## Computed distance to the site's neighbours and change in volume per atom for a set of point defects in crystals that contain germanium

The table below lists the distance to the site's neighbours and change in volume per atom of 16 point defects in crystals that contain germanium. All values were calculated with SevenNet-l3i5 in SevenNet 0.13.0.

```
crystal      crystal structure                                              defect  mean distance to neighbours (Å)  change in volume (%)
W2SiGeO8                  Cmmm                                             6.25% N                           1.7751                -0.144
Si5GeN8                     Pm                                             6.25% C                           1.7965                 1.508
HfGeO4                  I4_1/a                           N-doped, cell of 24 atoms                           1.8488                 0.351
SiGeO4                    Cmmm  12.5% Ga, −2.25% biaxial strain in the (001) plane                           1.9263                 0.419
Ge3N4                   P6_3/m                                             6.25% O                           1.9599                 1.585
ZnGeO3                     R-3                                              25% Ga                           2.0045                 1.367
HfGeSn2O8                 Imm2                                              25% Bi                           2.2079                 3.056
Ga4GeO8                   C2/m                           P-doped, cell of 39 atoms                           2.2981                 1.714
Si3Ge5Sn2                  R3m                                              25% Ga                           2.4803                -1.949
Si3Ge4C                   P3m1                                            16.7% Mn                           2.5098                -1.554
Ge3Sn                   P6_3mc                                            16.7% Ga                           2.5442                -0.574
Nb3Co3Si2Ge                P-6                                              25% Ga                           2.5951                 0.658
Ge5Sn7                      Cm                                            14.3% As                           2.6881                -1.099
Pt2SiGe                 P2_1/m                                            12.5% As                           2.7501                 0.222
WSiGe                     Cmmm                                              25% Sn                           2.7536                 3.804
SiGe3Sn4                  P3m1      25% In, +3% biaxial strain in the (0001) plane                           2.7540                 0.431
```

In this table, the change in volume per atom and the distance to the site's neighbours show no clear relation to each other.